The table lists the change in volume per atom and distance to the site's neighbours of 10 point defects in crystals that contain sulfur, calculated with SevenNet-l3i5+D3(BJ) in SevenNet.

| crystal | crystal structure | defect | change in volume (%) | mean distance to neighbours (Å) |
|---|---|---|---|---|
| SrCa4S5 | R-3m | Br-doped, cell of 30 atoms | 0.6 | 2.9949 |
| VCu3S4 | I-42m | Mo-doped, cell of 32 atoms | 0.5 | 2.2253 |
| Hf2Se3S | P-3m1 | As-doped, cell of 36 atoms | 0.0 | 2.6966 |
| CdHgS2 | P-4m2 | Zn-doped, cell of 32 atoms | -1.7 | 2.3502 |
| GaCo3SnS2 | R-3m | Zn-doped, cell of 28 atoms | 0.1 | 2.6660 |
| Zn2TeS | R3m | 25% Ga | 4.5 | 2.5701 |
| WMoTeS3 | P3m1 | Re-doped, cell of 24 atoms | 0.0 | 2.5302 |
| HfSnS4 | P3m1 | 25% As | 0.7 | 2.8023 |
| WS2 | P6_3/mmc | As-doped, cell of 24 atoms | 0.7 | 2.5150 |
| WMoS4 | R3m | In-doped, cell of 24 atoms | 2.3 | 2.5583 |

No systematic trend connects the change in volume per atom with the distance to the site's neighbours in the table. Zn2TeS with 25% Ga has the largest change in volume per atom in the table, and Zn-doped CdHgS2 has the smallest change in volume per atom.